# Calculated elastic constant C44, Poisson's ratio and Debye temperature of crystals of space group R3m

The table below lists the elastic constant C44, Poisson's ratio and Debye temperature of 15 crystals of space group R3m, all calculated with MACE-MPA-0+D3(BJ) in MACE.

```json
[
  {"crystal": "YSc2Al2N5", "C44 (GPa)": 136, "Poisson's ratio": 0.238, "elastic Debye temperature (K)": 798},
  {"crystal": "SbAsTe2Se", "C44 (GPa)": 21, "Poisson's ratio": 0.243, "elastic Debye temperature (K)": 172},
  {"crystal": "Ga2AsP", "C44 (GPa)": 37, "Poisson's ratio": 0.285, "elastic Debye temperature (K)": 350},
  {"crystal": "Ga4InP5", "C44 (GPa)": 33, "Poisson's ratio": 0.294, "elastic Debye temperature (K)": 358},
  {"crystal": "MgScGaO4", "C44 (GPa)": 69, "Poisson's ratio": 0.323, "elastic Debye temperature (K)": 579},
  {"crystal": "Al2AsP", "C44 (GPa)": 34, "Poisson's ratio": 0.325, "elastic Debye temperature (K)": 421},
  {"crystal": "Zn2Be3Cd2Se7", "C44 (GPa)": 20, "Poisson's ratio": 0.328, "elastic Debye temperature (K)": 265},
  {"crystal": "Zn2Be3Cd2S7", "C44 (GPa)": 22, "Poisson's ratio": 0.332, "elastic Debye temperature (K)": 348},
  {"crystal": "AlGaIn3As5", "C44 (GPa)": 20, "Poisson's ratio": 0.334, "elastic Debye temperature (K)": 237},
  {"crystal": "In2AsP", "C44 (GPa)": 20, "Poisson's ratio": 0.337, "elastic Debye temperature (K)": 239},
  {"crystal": "MgZnSe2", "C44 (GPa)": 17, "Poisson's ratio": 0.338, "elastic Debye temperature (K)": 254},
  {"crystal": "InCdSbS", "C44 (GPa)": 13, "Poisson's ratio": 0.366, "elastic Debye temperature (K)": 176},
  {"crystal": "ScInCdO4", "C44 (GPa)": 20, "Poisson's ratio": 0.387, "elastic Debye temperature (K)": 334},
  {"crystal": "Zn2Ga2CdO6", "C44 (GPa)": 26, "Poisson's ratio": 0.395, "elastic Debye temperature (K)": 344},
  {"crystal": "AgBiAsI", "C44 (GPa)": 8, "Poisson's ratio": 0.398, "elastic Debye temperature (K)": 116}
]
```

Here the elastic constant C44 and the Poisson's ratio tend to move in opposite directions. Not every pair follows this. Although Zn2Ga2CdO6 has a higher elastic constant C44 than Zn2Be3Cd2Se7 (26 GPa against 20 GPa), its Poisson's ratio is higher (0.395 against 0.328). In the series Al2AsP 0.325, Ga2AsP 0.285, In2AsP 0.337, only one element changes, but the Poisson's ratio neither rises nor falls all the way. A mean Poisson's ratio of 0.368 is found for the 3 crystals that contain oxygen, and one of 0.318 for the rest. In this set, no crystal has a Poisson's ratio above that of AgBiAsI (0.398), and none has one below that of YSc2Al2N5 (0.238).